Lattice parameter a and density of states near the Fermi level, computed for crystals with the fcc structure

The table below lists lattice parameter a and density of states near the Fermi level for 13 crystals with the fcc structure, all calculated with r2SCAN+rVV10 in VASP.

| crystal | a (Å) | DOS within 0.2 eV of the Fermi level (states/eV per atom) |
|---|---|---|
| Sn | 4.758 | 0.5 |
| Cr | 3.579 | 1.7 |
| Ta | 4.203 | 1.1 |
| Sb | 4.752 | 0.7 |
| Co | 3.499 | 0.6 |
| W | 3.999 | 1.2 |
| Re | 3.889 | 0.8 |
| K | 6.690 | 0.7 |
| Cu | 3.568 | 0.3 |
| Mo | 3.985 | 1.2 |
| Li | 4.375 | 0.5 |
| Ca | 5.557 | 1.2 |
| Bi | 4.981 | 0.7 |

The lattice parameter a ranges from 3.499 Å for Co to 6.690 Å for K. The density of states near the Fermi level gives little guide to the lattice parameter a here.